**Calculated band gap, elastic constant C13 and volume per atom for crystals that contain oxygen**

For 7 crystals that contain oxygen, the band gap, elastic constant C13 and volume per atom were obtained from PBE+U+D3(BJ) calculations carried out in the unnamed code, and the results are compiled below.

| crystal | structure | band gap (eV) | C13 (GPa) | volume per atom (Å³) |
|---|---|---|---|---|
| Mg5ZnO6 | P4/mmm | 3.2 | 97.08 | 9.425 |
| ScInCu2O4 | P-3m1 | 1.6 | 87.96 | 13.412 |
| AlInCu2O4 | P-3m1 | 1.5 | 87.99 | 12.010 |
| Na3AgO2 | R-3m | 1.4 | 28.99 | 19.371 |
| GaInCu2O4 | P-3m1 | 1.1 | 87.16 | 12.610 |
| AgAu3O2 | R-3m | 0.8 | 65.55 | 17.721 |
| Cu3AgO2 | R-3m | 0.2 | 93.43 | 14.192 |

The elastic constants C13 range from 28.99 GPa for Na3AgO2 to 97.08 GPa for Mg5ZnO6. A broad inverse correlation between volume per atom and elastic constant C13 is observed, with a larger volume per atom mostly going together with a lower elastic constant C13. This tendency is not followed by Cu3AgO2 and GaInCu2O4. Although the volume per atom of Cu3AgO2 is larger (14.192 Å³ against 12.610 Å³), its elastic constant C13 of 93.43 GPa is higher than the 87.16 GPa of GaInCu2O4. No conclusion on whether each of these crystals can be made is drawn from these calculations. Some of them exist only as models.